## Results for sheets that contain chromium: net spin moment per atom and band gap

The table below lists the net spin moment per atom and band gap of 7 sheets that contain chromium, all of which I calculated with HSE03 in VASP 6.6.1. For the geometry of each crystal I used structures relaxed earlier with PBE.

```
crystal,net moment per atom (μB),band gap (eV)
CrCl3,0.00,3.816
CrSBr,1.00,1.561
CrCoS2Br2,0.50,1.203
Cr3CoS4Br4,0.75,1.164
NbCrSe4,0.47,0.000
NbCrS4,0.47,0.000
NbCrTe4,0.47,0.000
```

At the top of the range for net spin moment per atom is CrSBr with 1.00 μB, and at the bottom is CrCl3 with 0.00 μB. As far as this table shows, the band gap does not follow the net spin moment per atom in any obvious way. Averaged over the 3 crystals that contain bromine, the net spin moment per atom is 0.75 μB. For the remaining crystals the average is 0.35 μB.